Calculations with PBEsol in VASP 6.6.1 gave the effective electron mass, band gap and effective hole mass listed here. The table holds 10 crystals of three elements.

| crystal | electron mass (mₑ) | band gap (eV) | hole mass (mₑ) |
|---|---|---|---|
| Li2SeS (P6_3mc) | 0.3 | 0.39 | 0.7 |
| MgZn3Cl8 (P1) | 0.5 | 4.26 | 1.4 |
| ZnCr2O4 (spinel) | 1.1 | 0.79 | 2.8 |
| Li2SnO2 (P-3m1) | 0.5 | 0.76 | 0.9 |
| Zn3TeN4 (Pmn2_1) | 0.1 | 0.37 | 0.2 |
| CaHfO3 (P6_3/mmc) | 0.5 | 3.68 | 1.6 |
| Ca3V2O8 (C2/m) | 1.9 | 3.39 | 2.2 |
| Na2HgI4 (I-4) | 0.4 | 2.23 | 0.8 |
| YCuSe2 (P2_1/c) | 0.2 | 0.83 | 0.3 |
| Zr3GeO8 (P2/m) | 0.6 | 2.32 | 1.9 |

As a rule, a larger effective electron mass comes with a larger effective hole mass. The rule is not strict. Compare Ca3V2O8 with ZnCr2O4. Ca3V2O8 has the larger effective electron mass: 1.9 mₑ against 1.1 mₑ. Its effective hole mass is smaller, though: 2.2 mₑ against 2.8 mₑ.

Band gaps calculated with PBEsol are usually smaller than measured ones.